### Table of density of states near the Fermi level and change in volume per atom for point defects in crystals that contain germanium

The 15 point defects in crystals that contain germanium below are listed with their density of states near the Fermi level and change in volume per atom, computed by r2SCAN in GPAW.

\begin{tabular}{lrrrr}
\hline
crystal & crystal structure & defect & DOS within 0.4 eV of the Fermi level (states/eV per atom) & change in volume (\%) \\
\hline
Ti2Si3Ge & C222 & 16.7\% Ga & 0.415 & 2.00 \\
Ge & diamond & 3.12\% As & 0.178 & 0.99 \\
Si8Ge7C & Amm2 & 14.3\% Sb & 0.144 & 2.72 \\
Si5Ge2C3 & Cm & 10\% Ga & 0.107 & -0.56 \\
Hf3Ge2 & P4/mbm & 16.7\% Zr & 0.592 & 0.56 \\
Si3GeC2 & I-4m2 & As-doped, cell of 30 atoms & 0.108 & 0.03 \\
TiGe2 & Fddd & 25\% Ta & 0.305 & 0.40 \\
Ge5Sn3 & P-43m & 16.7\% C & 0.185 & -8.32 \\
TiNbGe4 & F222 & 25\% Ta & 0.338 & 0.04 \\
SiGeSn & P3m1 & 12.5\% Ga & 0.109 & -2.04 \\
PdIrGe & P4/nmm & Ga-doped, cell of 24 atoms & 0.623 & 0.00 \\
Ge4SnC & P3m1 & Sb-doped, cell of 24 atoms & 0.176 & 1.04 \\
Si2GeC & Cm & 16.7\% Ga & 0.125 & 1.15 \\
W4Si5Ge3 & Amm2 & 20\% Al & 0.242 & 1.23 \\
GeSn & zinc blende & 25\% In & 0.302 & -0.06 \\
\hline
\end{tabular}

Within this set, the density of states near the Fermi level gives no useful indication of the change in volume per atom. No crystal in the table exceeds Si8Ge7C with 14.3% Sb in change in volume per atom (2.72 %), and none falls below Ge5Sn3 with 16.7% C (-8.32 %). For the 4 members that contain tin, the mean change in volume per atom is -2.35 %. For all other members it is 0.78 %.